Crystals of space group R-3m and their calculated elastic constant C13, maximum zone-centre phonon frequency without LO shift and elastic constant C33

Below, elastic constant C13, maximum zone-centre phonon frequency without LO shift and elastic constant C33 for 15 crystals of space group R-3m. All of it was calculated in UPET at the PET-OMat-S level. One limit of these calculations is that they do not show whether the crystals can be made. Some of them are purely on paper.

```
crystal     C13 (GPa)  max. phonon at Γ, no LO shift (cm⁻¹)  C33 (GPa)
Co2Ni2Pt        96.78                                 282.5      356.5
Pb5SeS4         37.98                                 222.2       68.9
Nb3V2CN4       235.59                                 642.2      386.5
ZnGeN2          77.46                                 593.8      390.8
YAlN2           82.79                                 606.9      386.8
LiAl2CuPd4      84.66                                 413.9      236.1
TaCu           118.88                                 210.7      259.4
CrFeCo4Ge2     100.27                                 265.8      346.4
NbAlC2         130.97                                 713.6      417.7
Hf7CN6         171.27                                 606.2      406.0
Nb2AgRu3       139.14                                 334.6      323.7
AuSbO2          83.18                                 557.0      198.7
AlGaCu          59.53                                 271.5      130.6
Li2ZnAg4Pb      38.29                                 293.2       94.5
Rb2K2PCl         5.42                                 213.2       14.1
```

- On the whole, the crystals with a higher maximum zone-centre phonon frequency without LO shift are also the ones with a higher elastic constant C33.
- Take AuSbO2 and Co2Ni2Pt: the maximum zone-centre phonon frequency without LO shift is higher for AuSbO2 (557.0 cm⁻¹ against 282.5 cm⁻¹), but the elastic constant C33 is lower (198.7 GPa against 356.5 GPa).
- For the 3 crystals that contain carbon, the mean maximum zone-centre phonon frequency without LO shift comes to 654.0 cm⁻¹. The others average 355.4 cm⁻¹.